The table listed the mean nearest-neighbour distance and Young's modulus of 10 crystals that contain iridium, calculated with PET-OMat-S in UPET 0.3.1.

```
crystal,structure,mean nearest-neighbour distance (Å),Young's modulus (GPa)
Ni3PdIr4Si5Ge3,Pm,2.396,178.82
Ir2SiGe,Pmn2_1,2.462,203.18
Pd2Ir2SiGe,P3m1,2.480,124.92
Al4CoNi2Ir,Pmmm,2.503,198.41
AlCoNiIr,Pmmm,2.575,198.77
Li6Zn2Ir6GeSn,Fmm2,2.588,135.18
NiCuIrMo,Pmmm,2.623,197.67
Zr4Ir7Ge6,Im-3m,2.650,240.53
KMnIrAs2,I-4m2,2.653,51.05
HfIr3,Cu3Au type,2.804,393.81
```

The largest mean nearest-neighbour distance was calculated for HfIr3, at 2.804 Å, and the smallest mean nearest-neighbour distance for Ni3PdIr4Si5Ge3, at 2.396 Å. Between the mean nearest-neighbour distance and the Young's modulus, the table revealed no consistent tendency. For Zr4Ir7Ge6 the mean nearest-neighbour distance came to 2.650 Å and for KMnIrAs2 to 2.653 Å, almost the same, yet the Young's modulus was 240.53 GPa for Zr4Ir7Ge6 and 51.05 GPa for KMnIrAs2.